### Band gaps across crystals that contain magnesium, calculated values

The table below lists the band gaps of 18 crystals that contain magnesium, which I calculated with PBE+D3(BJ) in GPAW 26.7.0. Structural relaxation was done separately, with r2SCAN, before the calculations reported here. The mean atomic mass in the table is not a calculated result. It follows directly from the chemical formula.

```
crystal,band gap (eV),mean atomic mass (u)
Mg2ZnO3 (C2/m),2.688,27.0
Mg2ZnO3 (P-3m1),3.189,27.0
Mg2ZnSi2GeP6 (Cm),0.000,35.7
MgZn2Si2GeP6 (Cm),0.000,39.1
MgSb2O6 (Cmmm),0.398,40.4
MgZn2CdO4 (C2),0.973,41.4
MgZnSeS (P4/mmm),0.000,50.2
Mg3CdSe2S2 (Cm),2.253,50.9
Mg3CdSe2S2 (Pm),2.046,50.9
MgSe (wurtzite),2.672,51.6
MgSe (zinc blende),2.554,51.6
MgCdSn2S4 (Cmmm),0.000,62.8
MgTe (wurtzite),2.487,76.0
MgHgSe2 (P3m1),0.000,95.7
MgHgSe2 (R3m),0.361,95.7
MgCd2Te3 (I-4m2),1.184,105.3
Mg2CdHg3Te6 (C2),0.441,127.4
MgHg2Te3 (I-4m2),0.226,134.7
```

Taking only the 4 crystals that contain mercury, I get a mean band gap of 0.257 eV, compared with 1.460 eV for all other entries. Band gap and mean atomic mass do not appear to be related in any obvious way here.

Band gaps calculated with PBE+D3(BJ) are usually smaller than measured ones.